# Computed values: formation energy, Poisson's ratio and elastic constant C11 of crystals that contain vanadium

Below you will find 10 crystals that contain vanadium. Their formation energy, Poisson's ratio and elastic constant C11 were calculated with SevenNet-l3i5, and SevenNet was the program used.

```
crystal               formation energy (eV/atom)  Poisson's ratio  C11 (GPa)
VNiSb (half-Heusler)                      -0.119           0.3470      199.4
V2SnC (P6_3/mmc)                          -0.377           0.3626      231.0
V6FeAu (Pm-3)                             -0.084           0.3686      234.2
NbVMo (I4mm)                              -0.080           0.4267      234.5
VAlFe2 (Heusler)                          -0.471           0.3835      271.9
TaVCo6 (P-6m2)                            -0.223           0.3729      345.9
VWC (P3m1)                                -0.266           0.3454      364.5
VMnN2 (R-3m)                              -0.693           0.3629      433.5
Zr2V2C3N (R-3m)                           -0.692           0.2665      482.0
TaVC2 (P4/mmm)                            -0.494           0.2939      510.7
```

As a general pattern, the formation energy tends to be lower where the elastic constant C11 is higher. Some crystals may not follow it. Looking closely, NbVMo and VNiSb do not fit the pattern. The elastic constant C11 is 234.5 GPa for NbVMo and 199.4 GPa for VNiSb, while the formation energy is -0.080 eV/atom for NbVMo and -0.119 eV/atom for VNiSb, so the formation energy of NbVMo is higher.